For 14 crystals of space group R3m that contain chlorine, the table shows the band gap and lattice parameter a. These were obtained from LDA calculations in SIESTA.

```
crystal    band gap (eV)  a (Å)
MgCuPCl            0.000   3.61
NbBiCl             0.000   3.21
NiAgPCl            0.000   3.15
NiAgAsCl           0.000   3.20
LiAlNCl            4.106   3.09
NbPCl              0.000   3.31
LiYNCl             3.400   3.48
Na3LiICl3          2.727   3.95
NiAgSbCl           0.000   3.35
NbSbCl             0.000   3.15
LiInNCl            1.312   3.43
Ti2BrN2Cl          0.565   3.36
CuBiNCl            0.259   3.50
MgCrPCl            0.000   3.67
```

At the top of the range in lattice parameter a stands Na3LiICl3, with 3.95 Å. At the bottom stands LiAlNCl, with 3.09 Å. Knowing the band gap of a crystal here says little about its lattice parameter a. The 3 crystals that contain niobium have a mean lattice parameter a of 3.22 Å. For the others, the mean is 3.44 Å.

LDA usually gives band gaps that are smaller than measured.